The values in the table were obtained from PBE calculations in Quantum ESPRESSO and cover the band gap and formation energy of 11 crystals of space group Fmm2 that contain arsenic. No calculation was needed for the mean atomic mass, which followed from the formula.

```
crystal         band gap (eV)  mean atomic mass (u)  formation energy (eV/atom)
Al3GaAs2N2              0.000                  41.1                     -0.4438
Al3SbAs2P2              0.000                  51.8                     -0.2514
Li2Ag2Sn2Sb3As          0.000                  90.7                     -0.1606
Be6BiAsP2               0.000                  40.0                      0.0218
Li2Ag2Sn2SbAs3          0.000                  81.4                     -0.1869
Al2GaInSb2As2           0.163                  79.0                     -0.2389
Al8Bi2Sb3As3            0.476                  76.5                     -0.1968
Al3GaSb2As2             0.486                  68.0                     -0.2801
AlGa3As2P2              1.133                  56.0                     -0.4237
Al3GaAs2P2              1.287                  45.3                     -0.5092
Al3InAs2P2              1.319                  50.9                     -0.4702
```

On the whole, the band gap was smaller where the formation energy was higher, although the tendency was not strict. Comparing Al8Bi2Sb3As3 with Al3GaAs2N2 went against the tendency: the formation energy of Al8Bi2Sb3As3 was higher (-0.1968 eV/atom against -0.4438 eV/atom), yet its band gap was larger (0.476 eV against 0.000 eV). Splitting the table gave a mean band gap of 0.608 eV for the 8 crystals that contain aluminium and of 0.000 eV for the rest. The band gaps came from PBE, which usually gives values below those measured.